**Computed mean nearest-neighbour distance and formation energy for a set of crystals that contain tantalum**

The table lists the mean nearest-neighbour distance and formation energy of 7 crystals that contain tantalum, calculated with PBEsol in VASP. The mean atomic mass is not a calculated result. It follows from the formula.

| crystal | mean nearest-neighbour distance (Å) | mean atomic mass (u) | formation energy (eV/atom) |
|---|---|---|---|
| SrTaSbO6 (F-43m) | 2.058 | 54.0 | −2.4613 |
| TaNb5N6 (P-6m2) | 2.214 | 60.8 | −1.3756 |
| TaWMoN3 (Amm2) | 2.174 | 83.8 | −0.7357 |
| TaNb4P5 (C2/m) | 2.463 | 70.7 | −0.6664 |
| ZrTa8AlC6 (P-6m2) | 2.283 | 102.4 | −0.6021 |
| ZrTaPt2Te8 (P2/m) | 2.739 | 140.3 | −0.3515 |
| TaMn (Cmmm) | 2.537 | 117.9 | 0.0494 |

Mean nearest-neighbour distance ranges from 2.058 Å for SrTaSbO6 to 2.739 Å for ZrTaPt2Te8. As a rule, a larger mean nearest-neighbour distance goes with a higher formation energy, though not in every case. An exception: TaNb5N6, with mean nearest-neighbour distance 2.214 Å, has a formation energy of −1.3756 eV/atom, while TaWMoN3, with mean nearest-neighbour distance 2.174 Å, has −0.7357 eV/atom. So TaNb5N6 has the larger mean nearest-neighbour distance, but its formation energy is lower.